**Point defects in crystals that contain germanium and their calculated density of states near the Fermi level, defect formation energy and maximum shift of a host atom**

All density of states near the Fermi level, defect formation energy and maximum shift of a host atom values for the 14 point defects in crystals that contain germanium below were calculated in the unnamed code at the r2SCAN level.

| crystal | crystal structure | defect | DOS within 0.4 eV of the Fermi level (states/eV per atom) | defect formation energy (eV) | max. shift of a host atom (Å) |
|---|---|---|---|---|---|
| Si2GeSnC2 | P3m1 | Si-on-Sn antisite (site 2 of 2), cell of 36 atoms | 0.10 | −1.46 | 0.2 |
| Ge3C | P2/m | C interstitial, cell of 33 atoms | 0.20 | −1.03 | 1.6 |
| TiGe2 | Fddd | O interstitial, cell of 37 atoms | 0.37 | −0.78 | 0.4 |
| Co3PtSi3Ge | R3 | Co-on-Pt antisite, cell of 32 atoms | 0.34 | −0.55 | 0.1 |
| ZnNi2Ge | Heusler | Ni vacancy, cell of 31 atoms | 0.48 | 0.16 | 0.1 |
| Si5GeC4 | Imm2 | H interstitial, cell of 31 atoms | 0.05 | 0.63 | 0.2 |
| Si2Ge3Sn | P3m1 | Sn-on-Ge antisite (next to 1 Si and 3 Sn), cell of 24 atoms | 0.08 | 0.75 | 0.2 |
| SiGe2Pb | P3m1 | Ge vacancy (next to 1 Pb and 3 Si), cell of 31 atoms | 0.27 | 0.89 | 2.1 |
| GaFe3Ge2 | P6/mmm | Ge vacancy, cell of 35 atoms | 0.47 | 2.25 | 0.1 |
| SrAlGe | P-6m2 | Sr vacancy, cell of 23 atoms | 0.28 | 2.61 | 0.5 |
| Si4GeC2 | R3m | Ge interstitial, cell of 43 atoms | 0.15 | 2.84 | 2.0 |
| Ti6SiGe2 | P-62m | Ti-on-Ge antisite, cell of 54 atoms | 0.67 | 3.30 | 0.1 |
| Si8Ge5Sn | R3m | Ge interstitial, cell of 43 atoms | 0.12 | 3.30 | 1.7 |
| Si6GeC5 | Pmm2 | C vacancy (site 3 of 3), cell of 47 atoms | 0.06 | 4.07 | 0.4 |

At one end of the range stands the C vacancy in Si6GeC5, whose defect formation energy of 4.07 eV is the highest in the table, and at the other end the Si-on-Sn antisite in Si2GeSnC2, with −1.46 eV. Across these entries, the defect formation energy does not follow the maximum shift of a host atom in any recognizable way.

All defects considered here are neutral, with energies given for atoms exchanged with the pure elements.